# Maximum atomic spin moments of crystals of space group Fm-3m that contain oxygen

The 12 crystals of space group Fm-3m that contain oxygen in the table come with their maximum atomic spin moments. These are PBE results from GPAW 26.7.0. We did not relax the structures again here. They had already been relaxed with PBEsol. The mean atomic mass is not a calculated result. It follows from the formula.

| crystal | mean atomic mass (u) | max. spin moment of an atom (μB) |
|---|---|---|
| ReWPb2O6 | 88.0 | 0.87 |
| TaFePb2O6 | 74.7 | 3.99 |
| NiMoPb2O6 | 66.5 | 1.61 |
| Sr2HgOsO6 | 66.2 | 1.27 |
| Ba2LuRuO6 | 64.7 | 1.93 |
| Ba2CaOsO6 | 60.1 | 1.15 |
| SrRu2PbO6 | 59.3 | 1.16 |
| Sr2CdOsO6 | 57.4 | 1.27 |
| TaFeSn2O6 | 57.0 | 3.98 |
| Ba2ZrRuO6 | 56.3 | 1.36 |
| Ba2NiMoO6 | 52.5 | 1.61 |
| Sr2CuWO6 | 51.9 | 0.65 |

The table shows no clear link between maximum atomic spin moment and mean atomic mass. Among the entries, 4 contain strontium. Their maximum atomic spin moment averages 1.09 μB, while the other crystals average 2.06 μB.